**Crystals of space group R3m: Debye temperature and shear modulus**

For 14 crystals of space group R3m, the Debye temperature and shear modulus were calculated with SevenNet-0 using SevenNet 0.13.0, and the results are collected in the table below.

```
crystal      elastic Debye temperature (K)  shear modulus (GPa)
LuAlO3                                 496                 81.8
Si9Ge                                  506                 45.7
ZrTaC                                  306                 52.3
CoNi2RuSi8                             245                 15.1
HgSnCO                                 282                 39.9
CdPbSeS                                176                 16.8
Si6GeSnC6                              577                 66.3
GaAlAs2                                305                 30.1
YAlO3                                  567                 68.4
Al7Sb2As2P3                            319                 25.5
CaZrO2F2                               506                 55.1
AlGa2InSb4                             178                 14.3
ZrHfW3Mo                               230                 44.5
MgZnCd3Te5                             152                 11.1
```

In most cases, a higher shear modulus is accompanied by a higher Debye temperature. Compared with Al7Sb2As2P3, ZrHfW3Mo has the higher shear modulus (44.5 GPa against 25.5 GPa) and nevertheless the lower Debye temperature (230 K against 319 K), contrary to the tendency. Of the crystals in the table, Si6GeSnC6 has the highest Debye temperature (577 K) and MgZnCd3Te5 the lowest (152 K). The mean Debye temperature is 463 K for the 4 crystals that contain oxygen and 299 K for those that do not.